## Table of elastic constant C44 and Poisson's ratio for crystals with the rock-salt structure

The following table gives calculated values of elastic constant C44 and Poisson's ratio for 9 crystals with the rock-salt structure. All calculations used MACE-MPA-0 and were run in MACE 0.3.16.

| crystal | C44 (GPa) | Poisson's ratio |
|---|---|---|
| YN | 127.32 | 0.20 |
| RbF | 9.62 | 0.27 |
| YP | 47.90 | 0.23 |
| YSb | 24.39 | 0.25 |
| TiSi | 12.85 | 0.35 |
| YAs | 39.40 | 0.23 |
| InTe | 11.19 | 0.32 |
| LiBr | 19.32 | 0.25 |
| NdTe | 5.45 | 0.35 |

- Of the crystals in the table, 4 contain yttrium. Their mean Poisson's ratio is 0.23, against 0.31 for the others.
- The Poisson's ratio and the elastic constant C44 tend to run in opposite directions: where the Poisson's ratio is higher, the elastic constant C44 is usually lower.
- Compare TiSi and RbF: the Poisson's ratio is 0.35 for TiSi and 0.27 for RbF, so TiSi has the higher Poisson's ratio. Its elastic constant C44, however, is higher: 12.85 GPa against 9.62 GPa.